The table lists Debye temperature and Young's modulus for 16 crystals of four elements. All values were calculated with PBE in VASP.

| crystal | structure | elastic Debye temperature (K) | Young's modulus (GPa) |
|---|---|---|---|
| K4AgAuBi2 | C2/m | 121.61 | 19.00 |
| Na3LiBr2Cl2 | Cmm2 | 141.22 | 10.02 |
| NaLaPI | P4/mmm | 245.79 | 59.07 |
| Mg3TeSeS | P3m1 | 247.89 | 41.88 |
| CuSbSO | R3m | 248.83 | 55.90 |
| Zn2CdHgS4 | P-42m | 249.56 | 61.88 |
| NaLi2AgS2 | P-4m2 | 272.10 | 38.57 |
| AlGaInAs3 | Imm2 | 300.86 | 85.09 |
| Sr2Li2AsP | Pmm2 | 326.62 | 68.27 |
| AlGaIn2P4 | P-42m | 360.55 | 97.82 |
| Na4SeSO8 | F222 | 371.27 | 52.21 |
| HfSiN2O | P2_1 | 378.00 | 111.44 |
| Ba2Hf2S3O3 | Fmmm | 385.53 | 161.00 |
| Li2AlGaGe2 | R3m | 426.27 | 106.27 |
| Ba2ZrTiO6 | P4mm | 514.68 | 210.40 |
| ScAlGa2O6 | R3 | 644.27 | 229.93 |

The Debye temperature and the Young's modulus tend to go together. A higher Debye temperature usually comes with a higher Young's modulus. This does not hold for NaLi2AgS2 and NaLaPI. NaLi2AgS2 has the higher Debye temperature of the two, 272.10 K against 245.79 K. Its Young's modulus of 38.57 GPa is lower than the 59.07 GPa of NaLaPI. Na4SeSO8 and Zn2CdHgS4 likewise do not follow the tendency. With 371.27 K, the Debye temperature of Na4SeSO8 is higher than the 249.56 K of Zn2CdHgS4. Its Young's modulus of 52.21 GPa is nonetheless lower than 61.88 GPa. The Young's modulus ranges from 10.02 GPa for Na3LiBr2Cl2 to 229.93 GPa for ScAlGa2O6.